Calculated quantities: formation energy, transverse speed of sound and elastic constant C11. Set: 11 crystals that contain zirconium. Method: PET-OMat-S. Program: UPET.

\begin{tabular}{lrrrr}
\hline
crystal & structure & formation energy (eV/atom) & transverse speed of sound (km/s) & C11 (GPa) \\
\hline
ZrAg & P4/nmm & -0.138 & 2.35 & 132.31 \\
Zr2NiAg & P4/mmm & -0.190 & 1.67 & 117.67 \\
ZrHfAlPt & F-43m & -0.384 & 0.69 & 135.62 \\
Zr2Rh3Mo & R-3m & -0.520 & 2.68 & 297.00 \\
ZrHfInC & P-6m2 & -0.744 & 2.94 & 239.61 \\
ZrCoRuSi2 & I-4m2 & -0.769 & 3.56 & 280.10 \\
ZrCrN2 & P-6 & -0.894 & 3.86 & 335.44 \\
Zr4HfC2N3 & R-3m & -1.506 & 4.26 & 427.58 \\
ZrHf4NbN6 & P3m1 & -1.680 & 3.38 & 422.92 \\
ZrHfTi2N4 & P4/mmm & -1.754 & 4.15 & 433.73 \\
Zr3HfN4 & P4/mmm & -1.815 & 3.85 & 405.36 \\
\hline
\end{tabular}

Elastic constant C11 ranges from 117.67 GPa for Zr2NiAg to 433.73 GPa for ZrHfTi2N4. Crystals with a higher elastic constant C11 mostly have a lower formation energy. The tendency does not hold for Zr4HfC2N3 compared with Zr3HfN4. Although the elastic constant C11 of Zr4HfC2N3 is higher (427.58 GPa against 405.36 GPa), its formation energy, -1.506 eV/atom, is higher than the -1.815 eV/atom of Zr3HfN4. Averaged over the 5 crystals that contain nitrogen, the elastic constant C11 is 405.01 GPa. Averaged over the rest, it is 200.39 GPa.